Table: band gap and density, crystals that contain selenium

For each of 13 crystals that contain selenium, the band gap and density were calculated with r2SCAN, using the unnamed code, and are entered in the table.

| crystal | band gap (eV) | density (g/cm³) |
|---|---|---|
| KNaSe (half-Heusler) | 2.5 | 2.414 |
| K2Ag2GeSe4 (Fddd) | 1.6 | 4.481 |
| LaScTa2Se8 (Cm) | 0.8 | 5.789 |
| Zn6Te2Se3S (P1) | 0.9 | 5.806 |
| Pd4Te5Se3 (R3) | 0.0 | 7.756 |
| AlAgSe2 (P3m1) | 1.5 | 5.678 |
| AlAgTeSe (I2_12_12_1) | 1.6 | 5.136 |
| PdSe (NiAs type) | 0.0 | 8.369 |
| LiTiSe2 (P-3m1) | 0.0 | 4.795 |
| Cd2Hg2Te3Se (R3m) | 0.0 | 6.673 |
| Ca4TeSe3 (Pm-3m) | 2.3 | 3.916 |
| InAgGeSe4 (I-4) | 1.4 | 5.430 |
| Ge2SeS (R-3m) | 0.0 | 5.094 |

Most crystals with a higher density have a smaller band gap, but the trend is not strict. Compare Zn6Te2Se3S with LiTiSe2: Zn6Te2Se3S has the higher density (5.806 g/cm³ against 4.795 g/cm³) but the larger band gap (0.9 eV against 0.0 eV). The density hardly differs between AlAgTeSe (5.136 g/cm³) and Ge2SeS (5.094 g/cm³), yet the band gap does: 1.6 eV against 0.0 eV. Averaged over the 4 crystals that contain silver, the band gap is 1.5 eV. The remaining crystals average 0.7 eV.